The table lists the ionisation energy and electron affinity of 11 sheets that contain selenium, calculated with rev-vdW-DF2 in Quantum ESPRESSO 7.5.

```
crystal            form  ionisation energy (eV)  electron affinity (eV)
ZrSeS          2 layers                    6.07                    5.47
Sn3Se2S4   single layer                    6.36                    5.46
ZrSe2          4 layers                    5.72                    5.44
PtSnSe3S       2 layers                    5.67                    5.21
Pt3Se4S2       2 layers                    5.36                    4.89
MoSe2          3 layers                    5.29                    4.26
WMoTe2Se2      2 layers                    5.13                    4.10
Sn2SeS         2 layers                    4.60                    3.80
GeSe           2 layers                    4.72                    3.73
Ge2SeS         2 layers                    4.89                    3.70
W2TeSe3        2 layers                    4.78                    3.69
```

ZrSeS has the largest electron affinity (5.47 eV) and W2TeSe3 the smallest (3.69 eV). A larger electron affinity usually goes together with a higher ionisation energy in this table. Sn2SeS has a larger electron affinity than Ge2SeS (3.80 eV against 3.70 eV), but its ionisation energy is lower (4.60 eV against 4.89 eV).